We calculated net spin moments per atom for 10 crystals that contain strontium with PBEsol, running VASP. The values follow. Unlike the other columns, mean atomic mass is taken from the formula, not calculated.

| crystal | mean atomic mass (u) | net moment per atom (μB) |
|---|---|---|
| SrCaRu2O6 (P4/nbm) | 43 | 0.31 |
| BaSrMn2O6 (Fm-3m) | 43 | 0.60 |
| Sr3Co2O6 (R-3c) | 43 | 0.36 |
| Sr2MnInO5F (Pmmm) | 44 | 0.30 |
| Sr2MnSnO6 (I4/m) | 44 | 0.30 |
| Sr2MnTeO6 (C2/m) | 45 | 0.50 |
| Sr4CoSbO8 (C2/m) | 47 | 0.05 |
| Sr4WMoO8 (Cmmm) | 54 | 0.08 |
| SrMnSbF (P4/nmm) | 71 | 0.00 |
| SrMnBi2 (I4/mmm) | 140 | 0.00 |

A higher mean atomic mass tends to go with a smaller net spin moment per atom, with some exceptions. An exception is Sr2MnTeO6. Its mean atomic mass, 45 u, is higher than that of SrCaRu2O6, 43 u, but its net spin moment per atom, 0.50 μB, is larger than the 0.31 μB of SrCaRu2O6.